Formation energy, density and volume per atom of crystals that contain phosphorus

Below you'll find the formation energy, density and volume per atom of 9 crystals that contain phosphorus. Everything was calculated in VASP 6.6.1 at the PBEsol level. The mean atomic mass is fixed by the formula alone and isn't an output of the calculations.

| crystal | formation energy (eV/atom) | density (g/cm³) | mean atomic mass (u) | volume per atom (Å³) |
|---|---|---|---|---|
| Al3In3Sb3As2P (Cm) | -0.1629 | 4.827 | 81 | 27.850 |
| AlGa2Sb2P (I-4m2) | -0.1437 | 4.730 | 73 | 25.800 |
| Mg6Sb2AsP (C2/m) | -0.3418 | 3.268 | 50 | 25.165 |
| AlIn4AsP4 (Imm2) | -0.2539 | 4.580 | 69 | 24.837 |
| Al2InP3 (Cm) | -0.4390 | 3.299 | 44 | 21.952 |
| Cd3Pd3P2 (Pm) | -0.2548 | 8.585 | 90 | 17.371 |
| Nb3AsP2 (Cc) | -0.9778 | 7.162 | 69 | 16.060 |
| NbMnP2 (P-3m1) | -0.8102 | 6.280 | 52 | 13.869 |
| BaGeP2O8 (C2/m) | -2.4597 | 4.235 | 33 | 13.067 |

- Of all the crystals listed, AlGa2Sb2P comes out with the highest formation energy, -0.1437 eV/atom, while BaGeP2O8 has the lowest, -2.4597 eV/atom.
- Roughly speaking, crystals with a higher formation energy tend to have a larger volume per atom too.
- AlGa2Sb2P and Al3In3Sb3As2P don't follow the trend. The formation energy of AlGa2Sb2P is -0.1437 eV/atom, that of Al3In3Sb3As2P -0.1629 eV/atom, yet AlGa2Sb2P has the smaller volume per atom: 25.800 Å³ against 27.850 Å³.